# Elastic constant C12 and longitudinal speed of sound across a set of crystals that contain gallium

Here are 10 crystals that contain gallium with their elastic constant C12 and longitudinal speed of sound. Every value comes from an optB88-vdW calculation in SIESTA.

| crystal | structure | C12 (GPa) | longitudinal speed of sound (km/s) |
|---|---|---|---|
| GaBN2 | R3m | 168 | 8.793 |
| YGaN2 | R-3m | 128 | 6.004 |
| GaN | zinc blende | 124 | 6.998 |
| GaBiO3 | cubic perovskite | 113 | 5.731 |
| LaGaO3 | cubic perovskite | 111 | 6.777 |
| GaBAsP | R3m | 43 | 6.440 |
| GaInSbP | R3m | 33 | 4.265 |
| GaInAs2 | P-4m2 | 22 | 4.206 |
| GaInSb2 | P-4m2 | 20 | 3.603 |
| GaF3 | R-3c | 9 | 5.235 |

GaBN2 has the highest longitudinal speed of sound in the table, 8.793 km/s, while GaInSb2 has the lowest, 3.603 km/s. Sort by longitudinal speed of sound and the elastic constant C12 mostly climbs along, though a few crystals step out of line. Compare LaGaO3 and YGaN2. The longitudinal speed of sound of LaGaO3 is higher (6.777 km/s against 6.004 km/s), but its elastic constant C12 is lower (111 GPa against 128 GPa). A further case that does not fit is GaBAsP against GaBiO3. Here GaBAsP has the higher longitudinal speed of sound, 6.440 km/s to 5.731 km/s, but its elastic constant C12 is lower, 43 GPa to 113 GPa. The 3 crystals that contain indium have a mean longitudinal speed of sound of 4.025 km/s. For the others it is 6.568 km/s.